# Crystals of three elements: c-axis phonon-limited electron mobility at 300 K and mean nearest-neighbour distance

Calculations with r2SCAN, performed in VASP 6.6.1, provide the c-axis phonon-limited electron mobility at 300 K and mean nearest-neighbour distance of the 15 crystals of three elements tabulated below. Mobilities combine HSE06 bands (VASP) with GGA electron–phonon couplings (Quantum ESPRESSO). The mean atomic mass in the table is not a calculated result but follows directly from the chemical formula.

```
crystal,structure,c-axis phonon-limited electron mobility at 300 K (cm²/(V s)),mean nearest-neighbour distance (Å),mean atomic mass (u)
TiSiC2,P6_3mc,3,1.92,24.99
YAgTe2,P3m1,16,2.85,112.99
SrMg2As2,P-3m1,27,2.78,57.21
AlPS4,I-4,52,2.09,31.03
Sr2TeSe,R-3m,56,3.21,95.45
SrPH,R3m,72,1.86,39.87
MgBe2N2,P-3m1,80,1.85,14.07
BaMg2As2,I4/mmm,109,2.85,67.16
Si2BP,I-42d,170,2.08,24.49
MgZrN2,R-3m,268,2.24,35.89
Al2GaAs3,I-4m2,388,2.46,58.08
MgZnTe2,R3m,558,2.70,86.22
Pb2SeS,R-3m,596,3.02,131.36
Al2BAs3,P3m1,663,2.27,48.26
AlGa2As3,I-4m2,4707,2.46,65.20
```

Of all crystals listed, AlGa2As3 shows the highest c-axis phonon-limited electron mobility at 300 K (4707 cm²/(V s)). At the other end of the range stands TiSiC2, with 3 cm²/(V s). No clear relation between mean atomic mass and c-axis phonon-limited electron mobility at 300 K can be seen in this table. Separating out the 4 crystals that contain aluminium gives a mean c-axis phonon-limited electron mobility at 300 K of 1452 cm²/(V s) for this subset and 178 cm²/(V s) for the others.